**Computed values of mean nearest-neighbour distance, formation energy and density for crystals of space group Aem2**

Listed below are 8 crystals of space group Aem2 with their mean nearest-neighbour distance, formation energy and density, as computed with r2SCAN in VASP. Values of the mean atomic mass were not calculated but follow from the composition stated in the formula.

| crystal | mean atomic mass (u) | mean nearest-neighbour distance (Å) | formation energy (eV/atom) | density (g/cm³) |
|---|---|---|---|---|
| Cu2HgSiTe4 | 108.3 | 2.5950 | -0.129 | 6.399 |
| Zn2AlCuTe4 | 91.5 | 2.5884 | -0.488 | 5.421 |
| Cd2GeSnAs4 | 89.5 | 2.5213 | -0.137 | 5.488 |
| Ga2CuAgSe4 | 78.3 | 2.4147 | -0.508 | 5.536 |
| Ga2HgS4 | 66.9 | 2.3033 | -0.652 | 4.870 |
| CdCu2GeS4 | 55.0 | 2.2968 | -0.505 | 4.604 |
| Ti2Si3Ge | 42.1 | 2.6180 | -0.266 | 4.787 |
| LiVPO5 | 21.1 | 1.6164 | -2.593 | 3.238 |

In general, the formation energy is higher where the mean nearest-neighbour distance is larger. Zn2AlCuTe4 departs from this tendency: its mean nearest-neighbour distance is larger than that of Cd2GeSnAs4 (2.5884 Å against 2.5213 Å), yet its formation energy is lower (-0.488 eV/atom against -0.137 eV/atom). Of the crystals listed, Ti2Si3Ge has the largest mean nearest-neighbour distance (2.6180 Å) and LiVPO5 the smallest (1.6164 Å).